### Table of longitudinal speed of sound, elastic constant C12, Debye temperature and minimum optical phonon frequency for crystals of three elements

For 15 crystals of three elements, we calculated the longitudinal speed of sound, elastic constant C12, Debye temperature and minimum optical phonon frequency with PET-MAD-S 1.6 in UPET, and the results are gathered in the table below.

| crystal | longitudinal speed of sound (km/s) | C12 (GPa) | elastic Debye temperature (K) | min. optical phonon at Γ (cm⁻¹) |
|---|---|---|---|---|
| InCu4Sn (F-43m) | 3.897 | 84.52 | 250 | 47.2 |
| GeSn2S3 (P-3m1) | 4.509 | 29.65 | 298 | -96.3 |
| TaIrGe (half-Heusler) | 4.641 | 153.12 | 305 | 175.8 |
| TiVGe2 (R-3m) | 5.602 | 46.99 | 421 | 203.2 |
| LaYSb2 (P4/mmm) | 4.038 | 53.78 | 236 | 51.2 |
| Ge4Pb7C3 (R3m) | 3.269 | 33.89 | 193 | 18.7 |
| LuRu3Si2 (P6/mmm) | 5.916 | 112.21 | 434 | 66.9 |
| Pb4CI4 (I4/mmm) | 2.428 | 22.94 | 114 | -204.4 |
| CuAg2Sn (P3m1) | 3.393 | 73.19 | 176 | 48.7 |
| Ga2SbAs (P-4m2) | 4.354 | 18.96 | 284 | 72.3 |
| Ga2CS (P3m1) | 5.996 | 62.94 | 460 | 107.7 |
| Zr5C2N3 (R-3m) | 7.788 | 109.36 | 666 | 99.2 |
| HgPbTe2 (P4/mmm) | 2.771 | 38.89 | 153 | 14.6 |
| Al2PN (R3m) | 8.762 | 60.41 | 667 | 168.0 |
| TiNbAl6 (P4/mmm) | 7.639 | 88.32 | 630 | 154.9 |

- There is a general tendency for the longitudinal speed of sound to be higher in crystals whose minimum optical phonon frequency is higher.
- An exception appears with TaIrGe and Zr5C2N3. The longitudinal speed of sound of TaIrGe is lower (4.641 km/s, against 7.788 km/s for Zr5C2N3), even though TaIrGe has the higher minimum optical phonon frequency (175.8 cm⁻¹, against 99.2 cm⁻¹).
- TiVGe2 has the highest minimum optical phonon frequency of the table, 203.2 cm⁻¹. At the other end is Pb4CI4, with -204.4 cm⁻¹.
- For the 3 crystals that contain lead, the mean minimum optical phonon frequency comes to -57.0 cm⁻¹. The remaining crystals average 91.6 cm⁻¹.

Some of the phonon frequencies in the table are listed as negative numbers. By convention, these are imaginary frequencies, and their presence means the structure is not stable as it stands.